Calculated surface energy and mean nearest-neighbour distance for films that contain antimony

For 11 films that contain antimony, surface energy and mean nearest-neighbour distance were computed using PET-OMAD-S in UPET, and the results are collected below.

| crystal | crystal structure | film | surface energy (J/m²) | mean nearest-neighbour distance (Å) |
|---|---|---|---|---|
| YSb(001) | rock salt | 12.4 Å | 0.62 | 3.0174 |
| GaSb(100) | I-4m2 | 21.8 Å | 0.38 | 2.8084 |
| Al3Ga2Sb5(100) | C2 | 4.9 Å | 0.86 | 2.7698 |
| In5Sb3As2(100) | I-4m2 | 4.6 Å | 0.40 | 2.6857 |
| ZnSb(010) | Pbca | 11.5 Å | 0.42 | 2.5928 |
| RuSb2(100) | Pnnm | 9.0 Å | 1.74 | 2.5499 |
| VGe2Sb(11-20) | R3m | 5.5 Å | 0.77 | 2.5040 |
| AlGa2SbAs2(100) | Imm2 | 6.3 Å | 0.64 | 2.4894 |
| FeSb2(001) | Pnnm | 6.2 Å | 1.15 | 2.4308 |
| IrSbS(100) | Pmn2_1 | 5.8 Å | 1.43 | 2.3458 |
| AlInSbN(11-20) | R3m | 7.7 Å | 0.33 | 2.1124 |

The mean nearest-neighbour distance and the surface energy do not follow each other in any clear way here.